### Computed density, formation energy and volume per atom of crystals of space group P6_3/mmc that contain nitrogen

For 8 crystals of space group P6_3/mmc that contain nitrogen, the table gives density, formation energy and volume per atom. The values come from PBEsol calculations run in Quantum ESPRESSO 7.5. The column of mean atomic mass is taken from the formulas alone.

```
crystal  density (g/cm³)  mean atomic mass (u)  formation energy (eV/atom)  volume per atom (Å³)
CrMoN2              8.28                  44.0                       -0.65                   8.8
MoSiN2              7.12                  38.0                       -0.24                   8.9
Cr4AlN3             5.96                  34.6                       -0.47                   9.7
NbMo2N3             9.02                  54.5                       -0.83                  10.0
ScTaN2             10.00                  63.5                       -1.87                  10.5
Ta2NbN3            12.97                  82.8                       -1.19                  10.6
Zr4AlN3             6.48                  54.2                       -1.61                  13.9
Ba3NaN              3.61                  89.8                       -0.36                  41.3
```

Crystals with a higher mean atomic mass mostly have a larger volume per atom as well. The trend does not hold for CrMoN2 and Cr4AlN3. Although the mean atomic mass of CrMoN2 is higher (44.0 u versus 34.6 u), its volume per atom is smaller (8.8 Å³ versus 9.7 Å³). Volume per atom ranges from 8.8 Å³ for CrMoN2 up to 41.3 Å³ for Ba3NaN.